Here we look at 11 crystals that contain manganese. The table shows their longitudinal speed of sound, shear modulus and maximum zone-centre phonon frequency without LO shift. We calculated these values with PET-OMat-S, using UPET 0.3.1.

| crystal | longitudinal speed of sound (km/s) | shear modulus (GPa) | max. phonon at Γ, no LO shift (cm⁻¹) |
|---|---|---|---|
| MnFe (CsCl type) | 6.3 | 80.5 | 260 |
| NbMn (R-3m) | 5.3 | 26.5 | 210 |
| Mn2HgTe3 (Imm2) | 3.0 | 12.8 | 180 |
| MnFe3B2 (Fmm2) | 6.6 | 125.7 | 563 |
| MnNi3 (Cu3Au type) | 5.9 | 90.5 | 287 |
| MnAlNiAu (Pmmm) | 4.2 | 49.2 | 308 |
| MnAl5Co2CuPt (Pm) | 5.4 | 56.7 | 379 |
| MnCoPdPt (Pmmm) | 4.5 | 86.2 | 227 |
| Mn3Co2NiGe6 (Cmmm) | 5.9 | 82.0 | 358 |
| ZrMnO3 (R3c) | 6.9 | 65.0 | 710 |
| TiVMnCo (P4mm) | 6.4 | 78.3 | 348 |

There is a tendency in the table. Crystals with a higher maximum zone-centre phonon frequency without LO shift generally show a higher longitudinal speed of sound. It holds for most crystals, but not necessarily for all. Be careful with this trend. For MnAl5Co2CuPt, the maximum zone-centre phonon frequency without LO shift is 379 cm⁻¹ and the longitudinal speed of sound is 5.4 km/s. For MnFe, the maximum zone-centre phonon frequency without LO shift is 260 cm⁻¹ and the longitudinal speed of sound is 6.3 km/s. Here the higher maximum zone-centre phonon frequency without LO shift comes with a longitudinal speed of sound that is lower. Which crystal has the highest maximum zone-centre phonon frequency without LO shift? The answer is ZrMnO3, with 710 cm⁻¹. The lowest maximum zone-centre phonon frequency without LO shift is found for Mn2HgTe3, with 180 cm⁻¹.